### The formation energy and shear modulus of crystals with the rock-salt structure

Calculations with AM05 in VASP gave the formation energy and shear modulus of 8 crystals with the rock-salt structure. The table below shows the results.

```json
[
  {"crystal": "TiP", "formation energy (eV/atom)": -1.16, "shear modulus (GPa)": 88.72},
  {"crystal": "NaBr", "formation energy (eV/atom)": -1.59, "shear modulus (GPa)": 11.35},
  {"crystal": "MgS", "formation energy (eV/atom)": -1.38, "shear modulus (GPa)": 54.36},
  {"crystal": "ZrC", "formation energy (eV/atom)": -0.90, "shear modulus (GPa)": 171.28},
  {"crystal": "TiAs", "formation energy (eV/atom)": -0.87, "shear modulus (GPa)": 67.73},
  {"crystal": "HfC", "formation energy (eV/atom)": -1.00, "shear modulus (GPa)": 194.77},
  {"crystal": "TaC", "formation energy (eV/atom)": -0.65, "shear modulus (GPa)": 230.01},
  {"crystal": "YAs", "formation energy (eV/atom)": -1.55, "shear modulus (GPa)": 53.13}
]
```

The formation energy ranges from -1.59 eV/atom for NaBr to -0.65 eV/atom for TaC. Crystals with a higher shear modulus mostly have a higher formation energy as well.

HfC goes against this tendency when set beside TiAs. Its shear modulus is higher (194.77 GPa against 67.73 GPa). Its formation energy is lower (-1.00 eV/atom against -0.87 eV/atom). The 3 crystals that contain carbon have a mean formation energy of -0.85 eV/atom. The others have a mean of -1.31 eV/atom.